Calculation of band gap and formation energy for crystals of space group P1

In the table, calculated values of the band gap and formation energy are given for 10 crystals of space group P1. The calculations were performed with GPAW 26.7.0 at the PBE level. The mean atomic mass was determined from the formula of each crystal, not from the calculations.

| crystal | mean atomic mass (u) | band gap (eV) | formation energy (eV/atom) |
|---|---|---|---|
| TeSe8 | 84.37 | 0.85 | 0.000 |
| Nb4AsP3 | 67.43 | 0.00 | -0.953 |
| Al3In5O12 | 42.35 | 1.73 | -1.994 |
| ScInSiGeO7 | 33.86 | 3.18 | -2.341 |
| GaInAs2 | 83.60 | 0.00 | -0.287 |
| TiSiSnO6 | 32.30 | 3.46 | -2.329 |
| CsSrCl3 | 65.38 | 5.00 | -2.348 |
| TaNbP2 | 83.95 | 0.00 | -1.008 |
| CsSrI3 | 120.25 | 3.66 | -1.783 |
| AlIn4Sb4As | 104.82 | 0.00 | -0.166 |

The 3 crystals that contain arsenic have a mean band gap of 0.00 eV, while the mean for the others is 2.55 eV. Crystals with a larger band gap tend to have a lower formation energy. TeSe8 goes against this: its band gap is larger than that of Nb4AsP3 (0.85 eV against 0.00 eV), yet its formation energy is higher (0.000 eV/atom against -0.953 eV/atom).